## The mean nearest-neighbour distance and formation energy of crystals of space group P-6m2

The table covers 12 crystals of space group P-6m2. Its columns give the mean nearest-neighbour distance and formation energy, as calculated with r2SCAN in VASP. Unlike the other values, the mean atomic mass follows directly from the formula. The calculations say nothing about whether every crystal here can be made. Some have so far been described only on paper.

| crystal | mean nearest-neighbour distance (Å) | formation energy (eV/atom) | mean atomic mass (u) |
|---|---|---|---|
| Cu3Au3Sn2 | 2.7283 | 0.041 | 127 |
| RhRu7 | 2.6386 | -0.005 | 101 |
| InAg3Au3Sn | 2.9240 | -0.057 | 144 |
| Co4SiGe | 2.3028 | -0.064 | 56 |
| InAu2Sn | 2.8330 | -0.220 | 157 |
| NbCo6Si2Ge4 | 2.3870 | -0.236 | 61 |
| TiTaWC | 2.3238 | -0.295 | 106 |
| Zn2SeS | 2.5897 | -0.563 | 60 |
| TiTa2Nb2N5 | 2.2101 | -1.419 | 67 |
| Hf2SO | 2.4265 | -1.984 | 101 |
| BaSrMn2O6 | 2.0806 | -2.590 | 43 |
| Sc2AlGaO6 | 1.9400 | -3.297 | 28 |

Among these crystals, the formation energy is highest for Cu3Au3Sn2 and lowest for Sc2AlGaO6. The values are 0.041 eV/atom and -3.297 eV/atom. The formation energy and the mean nearest-neighbour distance tend to rise together. A higher formation energy usually goes with a larger mean nearest-neighbour distance. The tendency does not hold for Co4SiGe and Zn2SeS. The formation energy of Co4SiGe is higher: -0.064 eV/atom against -0.563 eV/atom. But its mean nearest-neighbour distance is smaller: 2.3028 Å against 2.5897 Å. Averaged over the 3 crystals that contain oxygen, the formation energy is -2.624 eV/atom. Averaged over the others, it is -0.313 eV/atom.